**Crystals of space group P4_132: lattice parameter a and density**

Here is a table of 8 crystals of space group P4_132 with their lattice parameter a and density, all calculated with PBEsol in VASP 6.6.1.

```
crystal,a (Å),density (g/cm³)
Mn,5.94,8.69
Co,5.96,9.27
Fe,6.00,8.61
NaSi2,6.37,2.04
V3Ga2N,6.53,7.31
V3Al2N,6.56,5.19
Mg3Ru2,6.88,5.60
Ca3Ru2,7.52,5.03
```

On the whole, the density goes down as the lattice parameter a goes up: where the lattice parameter a is larger, the density is usually lower. An example that does not fit is Mg3Ru2 against NaSi2: 6.88 Å against 6.37 Å in lattice parameter a, but 5.60 g/cm³ against 2.04 g/cm³ in density, so the density of Mg3Ru2 is higher. Co has the highest density, at 9.27 g/cm³, while NaSi2 has the lowest, at 2.04 g/cm³.